## Crystals of space group R-3m: band gap and formation energy

This covers 6 crystals of space group R-3m. For each one the table gives band gap and formation energy, calculated with MS2 in GPAW 26.7.0.

```
crystal  band gap (eV)  formation energy (eV/atom)
TaW                0.0                        0.35
CuPt               0.0                       −0.15
AgAu               0.0                       −0.05
Pb2SeS             0.3                       −0.52
GaP                1.1                       −0.28
BP                 1.3                       −0.42
```

There is a rough inverse trend. A higher formation energy mostly comes with a smaller band gap. The trend breaks for GaP and Pb2SeS. Their formation energies are −0.28 eV/atom and −0.52 eV/atom, their band gaps 1.1 eV and 0.3 eV. So GaP has the higher formation energy but a larger band gap.